Calculated mean nearest-neighbour distance and minimum optical phonon frequency for crystals of space group P3m1

Using VASP 6.6.1 with r2SCAN, the mean nearest-neighbour distance and minimum optical phonon frequency of 11 crystals of space group P3m1 were calculated, and they are listed in the following table.

```
crystal,mean nearest-neighbour distance (Å),min. optical phonon at Γ (cm⁻¹)
MgGeN2,1.874,165
MgCd2O3,2.082,39
AlTlAsP,2.494,55
Ge3Sn,2.524,46
CdHgS2,2.556,29
Cd3HgSe2S2,2.592,23
AlGa3Sb4,2.659,40
Cd3HgTeSe3,2.688,19
MgCd2Te2Se,2.708,28
Hg4Te3Se,2.786,17
MgCdTe2,2.812,35
```

The mean nearest-neighbour distance and the minimum optical phonon frequency tend to move in opposite directions: a larger mean nearest-neighbour distance usually goes with a lower minimum optical phonon frequency. The tendency does not hold for MgCdTe2 and Cd3HgSe2S2. Although the mean nearest-neighbour distance of MgCdTe2 is larger (2.812 Å against 2.592 Å), its minimum optical phonon frequency is higher (35 cm⁻¹ against 23 cm⁻¹). Another exception is found for Ge3Sn. With 2.524 Å, its mean nearest-neighbour distance is larger than the 2.082 Å of MgCd2O3, but its minimum optical phonon frequency (46 cm⁻¹) is higher than that of MgCd2O3 (39 cm⁻¹). For the 4 crystals that contain selenium, the mean minimum optical phonon frequency comes to 22 cm⁻¹. The remaining crystals have a mean of 58 cm⁻¹.